Defect formation energy, maximum shift of a host atom and outward shift of the neighbours of point defects in crystals that contain silicon

This table records the defect formation energy, maximum shift of a host atom and outward shift of the neighbours obtained for 19 point defects in crystals that contain silicon. All values were calculated with PET-OMat-S in UPET.

```
crystal,crystal structure,defect,defect formation energy (eV),max. shift of a host atom (Å),mean outward shift of neighbours (Å)
Si5GeSn2,Amm2,"Sn-on-Ge antisite, cell of 32 atoms",0.5,0.1,0.1
Si4Ge2SnC3,R3m,"C vacancy (next to 4 Si), cell of 29 atoms",-1.4,1.5,-0.2
Pt2SiGe,Pmma,"Si-on-Pt antisite (next to 2 Ge and 4 Si), cell of 32 atoms",2.8,0.2,0.0
SiC,wurtzite,"C vacancy, −0.75% biaxial strain in the (0001) plane, cell of 47 atoms",3.1,0.1,0.0
Si3Ge7,R3m,"Ge vacancy (site 1 of 7), cell of 29 atoms",2.3,2.2,-0.6
Si4Ge5Pb,R3m,"Ge vacancy (site 4 of 5), cell of 29 atoms",2.6,2.1,-0.6
TaWSi4,Cmmm,"Ta vacancy, cell of 35 atoms",3.8,0.1,0.0
Si3GeSnC3,P3m1,"Sn-on-Ge antisite, cell of 32 atoms",1.2,0.5,0.3
Si2Ge,I-4m2,"Si vacancy (next to 4 Ge), cell of 29 atoms",2.7,0.3,-0.2
Ta3SiGe5,C2,"Ge vacancy (next to 5 Ge and 5 Ta), cell of 26 atoms",1.0,0.2,0.0
NbWSi3Ge,Pm,"Ge-on-Si antisite (next to 4 Ge, 3 Nb, 1 Si and 2 W), cell of 24 atoms",0.5,0.0,0.0
Si7Sn,Cmm2,"Si vacancy (site 3 of 5), cell of 23 atoms",3.5,0.2,-0.1
HfSiC2,P3m1,"C vacancy (site 2 of 6), cell of 35 atoms",1.5,0.2,0.0
Si7Sn2C,Cm,"C-on-Sn antisite (site 1 of 2), cell of 30 atoms",0.9,0.6,-0.5
TiVSi4,P2/c,"Si vacancy (next to 5 Si, 2 Ti and 3 V), cell of 23 atoms",2.0,0.1,0.0
ZrCo2Si2,I4/mmm,"Zr-on-Co antisite, cell of 25 atoms",2.7,0.3,0.3
ZrTi3Si8,Amm2,"Si vacancy (next to 4 Si and 4 Ti), cell of 35 atoms",1.4,0.1,0.0
Si4Ge5Sn,R3m,"Si vacancy (site 1 of 4), cell of 29 atoms",2.5,0.4,-0.2
Si11Ge3,Cm,"Si vacancy (site 10 of 11), cell of 55 atoms",3.4,0.6,-0.3
```

The calculated defect formation energy was highest for the Ta vacancy in TaWSi4 (3.8 eV) and lowest for the C vacancy in Si4Ge2SnC3 (−1.4 eV). Comparing outward shift of the neighbours with defect formation energy for these crystals gave no clear tendency in either direction. Only neutral defects were considered, with energies for atoms exchanged with the pure elements.